### Density and mean nearest-neighbour distance of elemental crystals from calculation

In a series of MACE 0.3.16 calculations with MACE-MPA-0, the density and mean nearest-neighbour distance were determined for 10 elemental crystals, and the table summarizes the outcome.

<table>
<tr><th>crystal</th><th>density (g/cm³)</th><th>mean nearest-neighbour distance (Å)</th></tr>
<tr><td>K (bcc)</td><td>0.868</td><td>4.5976</td></tr>
<tr><td>Sn (Cmce)</td><td>7.109</td><td>3.2513</td></tr>
<tr><td>In (I-43m)</td><td>6.870</td><td>3.1790</td></tr>
<tr><td>Au (I4/mmm)</td><td>17.952</td><td>2.8892</td></tr>
<tr><td>Ta (I4/mmm)</td><td>16.206</td><td>2.7732</td></tr>
<tr><td>Ir (fcc)</td><td>22.256</td><td>2.7271</td></tr>
<tr><td>Ir (bcc)</td><td>20.701</td><td>2.7157</td></tr>
<tr><td>Tc (bcc)</td><td>11.113</td><td>2.6686</td></tr>
<tr><td>Si (P4_32_12)</td><td>2.588</td><td>2.3707</td></tr>
<tr><td>Si (C2/m)</td><td>2.200</td><td>2.3506</td></tr>
</table>

The calculated mean nearest-neighbour distance reaches its largest value for K, namely 4.5976 Å, and its smallest for Si (C2/m), namely 2.3506 Å. The values of density give no useful indication of the mean nearest-neighbour distance within this set of crystals.